### Computed minimum optical phonon frequency, lattice parameter a and density for crystals of space group P3m1 that contain carbon

Calculations with PBE in CP2K 2026.2 supply the minimum optical phonon frequency, lattice parameter a and density of 16 crystals of space group P3m1 that contain carbon, which the following table sets side by side.

| crystal | min. optical phonon at Γ (cm⁻¹) | a (Å) | density (g/cm³) |
|---|---|---|---|
| HfSiC2 | 164 | 3.31 | 7.3 |
| TaVC | 177 | 3.02 | 10.8 |
| TiTaC | 166 | 3.08 | 9.9 |
| Si2SnC3 | 125 | 3.27 | 4.6 |
| TaGeSnC | 60 | 3.39 | 8.4 |
| Ge2PbC3 | 83 | 3.45 | 7.3 |
| NbCrCN | 238 | 2.86 | 7.3 |
| Ge3C | 52 | 3.67 | 5.4 |
| GeSiC2 | 206 | 3.17 | 4.5 |
| RuWC2 | 67 | 3.19 | 10.3 |
| GeSn2C | 51 | 4.00 | 5.8 |
| WMoSiC | 164 | 2.99 | 10.5 |
| GePb2C | 32 | 4.16 | 7.8 |
| Ga2CO | 112 | 3.34 | 5.4 |
| Sn2PbC3 | 69 | 3.68 | 7.5 |
| Ge7C | 50 | 3.89 | 5.1 |

Crystals with a larger lattice parameter a mostly have a lower minimum optical phonon frequency. With a lattice parameter a of 3.17 Å, GeSiC2 outranks WMoSiC at 2.99 Å. Its minimum optical phonon frequency, however, comes out higher: 206 cm⁻¹ for GeSiC2 against 164 cm⁻¹ for WMoSiC. GeSiC2 and RuWC2 have nearly the same lattice parameter a, 3.17 Å and 3.19 Å, but clearly different minimum optical phonon frequencies, 206 cm⁻¹ and 67 cm⁻¹.